The following table covers 10 crystals that contain selenium. Their density of states near the Fermi level, density and volume per atom are not measured values but results of PBEsol calculations that I carried out with VASP. The column of mean atomic masses is derived from the formulas alone. These calculations say nothing about whether every crystal listed can be made, and some exist only on paper.

| crystal | structure | DOS within 0.2 eV of the Fermi level (states/eV per atom) | density (g/cm³) | mean atomic mass (u) | volume per atom (Å³) |
|---|---|---|---|---|---|
| HfSnSe4 | P-4m2 | 0.203 | 6.981 | 102 | 24.31 |
| Zn4Se3S | Pm-3m | 0.262 | 6.200 | 66 | 17.76 |
| Ba2ZrTiSe6 | P-3m1 | 0.310 | 5.649 | 89 | 26.09 |
| Ba2ZrSnSe6 | P4/mmm | 0.404 | 5.509 | 96 | 28.89 |
| Cu2SeO | R-3m | 0.426 | 7.508 | 56 | 12.28 |
| MgHfCu2Se4 | P-3m1 | 0.453 | 5.819 | 81 | 23.03 |
| Hg4TeSe2S | P4/mmm | 0.524 | 9.862 | 140 | 23.57 |
| Cr2SeS | P3m1 | 0.589 | 4.142 | 54 | 21.55 |
| BiSbTe2Se | Imm2 | 0.648 | 7.429 | 133 | 29.73 |
| Mn4Te3Se | Pm-3m | 0.681 | 6.636 | 85 | 21.32 |

Where one crystal has a larger volume per atom than another, its mean atomic mass is in most cases higher too. The tendency does not hold for Ba2ZrSnSe6 and Hg4TeSe2S. The volume per atom is 28.89 Å³ for Ba2ZrSnSe6 and 23.57 Å³ for Hg4TeSe2S, so it is larger for Ba2ZrSnSe6, whereas the mean atomic mass of Ba2ZrSnSe6 (96 u) is lower than that of Hg4TeSe2S (140 u). Of the crystals in the table, BiSbTe2Se has the largest volume per atom (29.73 Å³) and Cu2SeO the smallest (12.28 Å³).